The 12 molybdenum-doped crystals in this table are compared by substitution energy, distance to the site's neighbours and change in volume per atom. The calculations used r2SCAN+rVV10 and were run in the unnamed code.

```
crystal	crystal structure	defect	substitution energy (eV)	mean distance to neighbours (Å)	change in volume (%)
NbCr2	cubic Laves	Mo-doped, cell of 24 atoms	0.11	2.51	1.5
Rh	fcc	Mo-doped, cell of 27 atoms	-1.28	2.65	0.4
TiCr2	cubic Laves	Mo-doped, cell of 24 atoms	0.09	2.48	1.7
InSe	P6_3/mmc	Mo-doped, cell of 32 atoms	5.31	2.73	-4.2
ZnO	wurtzite	Mo-doped, cell of 36 atoms	3.31	1.97	2.4
Cu2ZnSnS4	I-42m	Mo-doped, cell of 40 atoms	2.38	2.30	1.0
SrTiO3	I4/mcm	Mo-doped, cell of 40 atoms	7.97	2.68	-1.2
GaN	wurtzite	Mo-doped, cell of 36 atoms	3.86	2.02	1.8
CrRh3	Cu3Au type	Mo-doped, cell of 32 atoms	-0.44	2.68	0.5
VO2	P4_2/mnm	Mo-doped, cell of 24 atoms	1.43	1.93	2.8
VRu	CsCl type	Mo-doped, cell of 32 atoms	0.98	2.74	1.0
CrIr3	Cu3Au type	Mo-doped, cell of 32 atoms	-0.35	2.70	0.7
```

Mo-doped VRu has the largest distance to the site's neighbours in the table (2.74 Å). The smallest distance to the site's neighbours is found for Mo-doped VO2 (1.93 Å). Crystals with a larger change in volume per atom tend to have a smaller distance to the site's neighbours. The tendency does not hold for Mo-doped VRu and Mo-doped Rh. The change in volume per atom of Mo-doped VRu, 1.0 %, is larger than that of Mo-doped Rh, 0.4 %, but its distance to the site's neighbours, 2.74 Å, is larger than the 2.65 Å of Mo-doped Rh. The 3 crystals that contain oxygen have a mean distance to the site's neighbours of 2.19 Å. For the others the mean is 2.53 Å.

Defect energies are for neutral defects, with atoms exchanged with the pure elements.